**Computed volume per atom and net spin moment per atom of crystals of three elements**

We calculated volume per atom and net spin moment per atom for 9 crystals of three elements. The method was PBE. The program was CP2K. The results are listed below.

| crystal | structure | volume per atom (Å³) | net moment per atom (μB) |
|---|---|---|---|
| AlFe3B | Pm-3m | 11.1 | 0.845 |
| CrP2O6 | P-31m | 9.3 | 0.444 |
| LiRuF6 | R-3 | 14.0 | 0.375 |
| CuClF | half-Heusler | 15.0 | 0.333 |
| HfVS4 | R-3m | 18.4 | 0.297 |
| RuWO5 | I4mm | 17.2 | 0.163 |
| LaNi4Cu | P-6m2 | 14.8 | 0.141 |
| VWGe4 | F222 | 15.5 | 0.137 |
| Fe2SeS | P2_1/m | 15.7 | 0.000 |

A larger net spin moment per atom tends to go with a smaller volume per atom. HfVS4 and VWGe4 run against this tendency. The net spin moment per atom of HfVS4 is larger, at 0.297 μB against 0.137 μB. Yet its volume per atom is larger, at 18.4 Å³ against 15.5 Å³.